Calculated ionisation energy and minimum direct gap for single layers

The table below lists ionisation energy and minimum direct gap for 8 single layers, all calculated with PBEsol in GPAW. All geometries had been relaxed with PBE before this step.

```json
[
  {"crystal": "Bi2Te2O", "ionisation energy (eV)": 5.0, "minimum direct gap (eV)": 0.7},
  {"crystal": "ZnAu2SiS4", "ionisation energy (eV)": 5.1, "minimum direct gap (eV)": 1.7},
  {"crystal": "As2Se3", "ionisation energy (eV)": 5.2, "minimum direct gap (eV)": 0.8},
  {"crystal": "BiSbTe3", "ionisation energy (eV)": 5.3, "minimum direct gap (eV)": 1.0},
  {"crystal": "BiAsTeSe2", "ionisation energy (eV)": 5.6, "minimum direct gap (eV)": 0.8},
  {"crystal": "LiAlCl4", "ionisation energy (eV)": 7.6, "minimum direct gap (eV)": 4.6},
  {"crystal": "LiGaCl4", "ionisation energy (eV)": 7.8, "minimum direct gap (eV)": 3.3},
  {"crystal": "LiInCl4", "ionisation energy (eV)": 8.0, "minimum direct gap (eV)": 3.4}
]
```

The minimum direct gap runs from 0.7 eV for Bi2Te2O up to 4.6 eV for LiAlCl4. Roughly speaking, minimum direct gap follows ionisation energy: a higher ionisation energy mostly goes with a larger minimum direct gap. Not every pair follows it. For BiAsTeSe2 the ionisation energy is 5.6 eV and for ZnAu2SiS4 it is 5.1 eV, but the minimum direct gap of BiAsTeSe2 (0.8 eV) is smaller than that of ZnAu2SiS4 (1.7 eV). On average, the minimum direct gap is 3.8 eV for the 3 crystals that contain chlorine and 1.0 eV for the others.